## Results for crystals of the NiAs type: lattice parameter c, volume per atom and density of states near the Fermi level

Calculated values of lattice parameter c, volume per atom and density of states near the Fermi level follow for 6 crystals of the NiAs type. Method: PBE+rVV10L. Program: VASP. The mean atomic mass is not a calculated result. It follows from the formula.

```
crystal   c (Å)  mean atomic mass (u)  volume per atom (Å³)  DOS within 0.2 eV of the Fermi level (states/eV per atom)
AuSn     5.6193                   158                23.307                                                      0.327
AgAu     5.4819                   152                20.946                                                      0.281
PdSb     5.6509                   114                20.804                                                      0.450
TaN      5.6240                    97                10.696                                                      0.168
InSe     7.2908                    97                25.648                                                      0.355
ZrN      5.4816                    53                12.048                                                      0.272
```

The volume per atom of InSe is the largest in the set (25.648 Å³). The volume per atom of TaN is the smallest (10.696 Å³). The trend is positive. Crystals whose volume per atom is larger usually show a higher density of states near the Fermi level.

AuSn and PdSb go against this. AuSn has the larger volume per atom (23.307 Å³ against 20.804 Å³), yet its density of states near the Fermi level is lower: 0.327 states/eV per atom against 0.450 states/eV per atom. The volume per atom of AgAu is 20.946 Å³, close to the 20.804 Å³ of PdSb. The density of states near the Fermi level is not close: 0.281 states/eV per atom for AgAu, 0.450 states/eV per atom for PdSb.